We report the change in volume per atom and distance to the site's neighbours of 8 point defects in crystals that contain bismuth, calculated at the PET-OMat-S level with UPET.

| crystal | crystal structure | defect | change in volume (%) | mean distance to neighbours (Å) |
|---|---|---|---|---|
| PtBi2 | Pa-3 | 12.5% Zn | 1.064 | 2.93 |
| CuAuSnBi | Pmm2 | 12.5% Pb | 0.712 | 2.98 |
| RbBi2 | cubic Laves | 12.5% K | 0.098 | 4.01 |
| PdBi | NiAs type | 6.25% Sb | −0.565 | 2.76 |
| SrAgBiSe3 | P2_1/m | Sb-doped, cell of 24 atoms | −0.669 | 2.94 |
| Sc2Ni2BiSb | R3m | 25% Se | −0.915 | 2.65 |
| Al5BiSb4 | I-4m2 | Se-doped, cell of 50 atoms | −1.102 | 2.64 |
| BiVO4 | I4_1/a | Zr-doped, cell of 24 atoms | −4.334 | 2.27 |

In broad terms, the distance to the site's neighbours tends to be larger where the change in volume per atom is larger. Comparing PtBi2 with 12.5% Zn with RbBi2 with 12.5% K illustrates a departure from the trend. With a change in volume per atom of 1.064 % against 0.098 %, PtBi2 with 12.5% Zn might be expected to follow the pattern, yet its distance to the site's neighbours of 2.93 Å is smaller than the 4.01 Å found for RbBi2 with 12.5% K. Across the table, the distance to the site's neighbours spans from 2.27 Å in Zr-doped BiVO4 up to 4.01 Å in RbBi2 with 12.5% K.